## Calculated maximum zone-centre phonon frequency without LO shift, density and shear modulus for crystals that contain rhenium

Calculations with SevenNet-0 in SevenNet 0.13.0 gave the maximum zone-centre phonon frequency without LO shift, density and shear modulus listed here. The table holds 9 crystals that contain rhenium.

```
crystal     structure  max. phonon at Γ, no LO shift (cm⁻¹)  density (g/cm³)  shear modulus (GPa)
ReW7             C2/m                                134.05            19.02                 35.3
BaReF6           R-3m                                584.18             5.86                 11.1
NbRe2Mo          C2/m                                203.25            14.53                 41.3
ZrHfRe2Si2         Pm                                433.55            11.99                 51.4
Re2MoO9          Cmmm                                728.30             5.60                 97.0
Ba2CoReO6       Fm-3m                                674.42             7.43                 31.3
Fe2ReSi       Heusler                                232.86            11.73                 35.3
Re2SiGe          P2_1                                377.38            13.58                 30.8
Li2IrReO6          R3                                731.40             7.92                 63.2
```

The highest density in the table belongs to ReW7. The lowest belongs to Re2MoO9. Compare density and maximum zone-centre phonon frequency without LO shift. In most cases, the crystal with the higher density has the lower maximum zone-centre phonon frequency without LO shift. Compare Li2IrReO6 with BaReF6. Li2IrReO6 has the higher density: 7.92 g/cm³ against 5.86 g/cm³. Its maximum zone-centre phonon frequency without LO shift is higher, though: 731.40 cm⁻¹ against 584.18 cm⁻¹. The mean density is 6.98 g/cm³ for the 3 crystals that contain oxygen, and 12.79 g/cm³ for the others.